# Crystals that contain silver: formation energy and effective electron mass

So far, 6 crystals that contain silver have been calculated with PW91 in GPAW 26.7.0, and their formation energy and effective electron mass are listed in the table. The mean atomic mass is not a calculated result but follows from the formula.

\begin{tabular}{lrrr}
\hline
crystal & formation energy (eV/atom) & electron mass (mₑ) & mean atomic mass (u) \\
\hline
K5AgTe3 (P-62m) & -0.8184 & 0.254 & 76.24 \\
Ba2InAgO4 (P4/mmm) & -1.8450 & 0.267 & 70.17 \\
Sr2InAgO4 (P4/mmm) & -1.8148 & 0.310 & 57.74 \\
K5AgS3 (P-62m) & -0.8534 & 0.321 & 44.39 \\
Ca2InAgO4 (P4/mmm) & -1.7047 & 0.351 & 45.86 \\
Ba2LiAgF6 (Fm-3m) & -2.9581 & 0.513 & 50.35 \\
\hline
\end{tabular}

Where the mean atomic mass is higher, the effective electron mass is usually smaller. The trend does not hold for Ba2LiAgF6 and K5AgS3. Although Ba2LiAgF6 has the higher mean atomic mass (50.35 u against 44.39 u), its effective electron mass is larger: 0.513 mₑ against 0.321 mₑ. Among these crystals, Ba2LiAgF6 has the largest effective electron mass (0.513 mₑ) and K5AgTe3 the smallest (0.254 mₑ).

From calculations of this kind alone, it cannot be said whether every one of these crystals can be made. Some exist only on paper.